Using PBEsol as implemented in VASP 6.6.1, the Fermi velocity, density of states near the Fermi level and formation energy were calculated for 13 crystals with the Heusler structure. The results are shown below.

```json
[
  {"crystal": "NiPt2Ru", "mean Fermi velocity (×10⁵ m/s)": 2.63, "DOS within 0.2 eV of the Fermi level (states/eV per atom)": 1.299, "formation energy (eV/atom)": 0.2639},
  {"crystal": "CrBe2Co", "mean Fermi velocity (×10⁵ m/s)": 3.34, "DOS within 0.2 eV of the Fermi level (states/eV per atom)": 0.918, "formation energy (eV/atom)": -0.0524},
  {"crystal": "MnRh2Si", "mean Fermi velocity (×10⁵ m/s)": 3.77, "DOS within 0.2 eV of the Fermi level (states/eV per atom)": 0.497, "formation energy (eV/atom)": -0.5791},
  {"crystal": "Hf2ZnRe", "mean Fermi velocity (×10⁵ m/s)": 3.97, "DOS within 0.2 eV of the Fermi level (states/eV per atom)": 0.511, "formation energy (eV/atom)": -0.2932},
  {"crystal": "MnNi2Hg", "mean Fermi velocity (×10⁵ m/s)": 4.25, "DOS within 0.2 eV of the Fermi level (states/eV per atom)": 0.682, "formation energy (eV/atom)": 0.1071},
  {"crystal": "Sc2ZnPt", "mean Fermi velocity (×10⁵ m/s)": 4.44, "DOS within 0.2 eV of the Fermi level (states/eV per atom)": 0.555, "formation energy (eV/atom)": -0.8262},
  {"crystal": "Ni2AuGe", "mean Fermi velocity (×10⁵ m/s)": 5.82, "DOS within 0.2 eV of the Fermi level (states/eV per atom)": 0.583, "formation energy (eV/atom)": -0.0976},
  {"crystal": "LiGaPd2", "mean Fermi velocity (×10⁵ m/s)": 6.31, "DOS within 0.2 eV of the Fermi level (states/eV per atom)": 0.439, "formation energy (eV/atom)": -0.6995},
  {"crystal": "LiAl2Ru", "mean Fermi velocity (×10⁵ m/s)": 7.33, "DOS within 0.2 eV of the Fermi level (states/eV per atom)": 0.382, "formation energy (eV/atom)": -0.4741},
  {"crystal": "MgScAu2", "mean Fermi velocity (×10⁵ m/s)": 7.39, "DOS within 0.2 eV of the Fermi level (states/eV per atom)": 0.508, "formation energy (eV/atom)": -0.7663},
  {"crystal": "Al2CuAg", "mean Fermi velocity (×10⁵ m/s)": 8.90, "DOS within 0.2 eV of the Fermi level (states/eV per atom)": 0.387, "formation energy (eV/atom)": -0.0344},
  {"crystal": "LiCu2Ge", "mean Fermi velocity (×10⁵ m/s)": 10.79, "DOS within 0.2 eV of the Fermi level (states/eV per atom)": 0.231, "formation energy (eV/atom)": -0.2012},
  {"crystal": "MgZn2Au", "mean Fermi velocity (×10⁵ m/s)": 13.94, "DOS within 0.2 eV of the Fermi level (states/eV per atom)": 0.191, "formation energy (eV/atom)": -0.2359}
]
```

The highest density of states near the Fermi level in the table is that of NiPt2Ru, at 1.299 states/eV per atom. At the other end stands MgZn2Au, with 0.191 states/eV per atom. Crystals with a higher Fermi velocity mostly have a lower density of states near the Fermi level. Check Ni2AuGe and MnRh2Si for yourself. Ni2AuGe has the higher Fermi velocity (5.82 ×10⁵ m/s, against 3.77 ×10⁵ m/s for MnRh2Si), yet its density of states near the Fermi level (0.583 states/eV per atom) is higher than that of MnRh2Si (0.497 states/eV per atom). We see the same departure from the trend for MgScAu2 and LiGaPd2. Although MgScAu2 has a higher Fermi velocity than LiGaPd2 (7.39 ×10⁵ m/s versus 6.31 ×10⁵ m/s), its density of states near the Fermi level (0.508 states/eV per atom) is higher than that of LiGaPd2 (0.439 states/eV per atom). The 3 crystals that contain nickel have a mean density of states near the Fermi level of 0.855 states/eV per atom. The others have a mean of 0.462 states/eV per atom.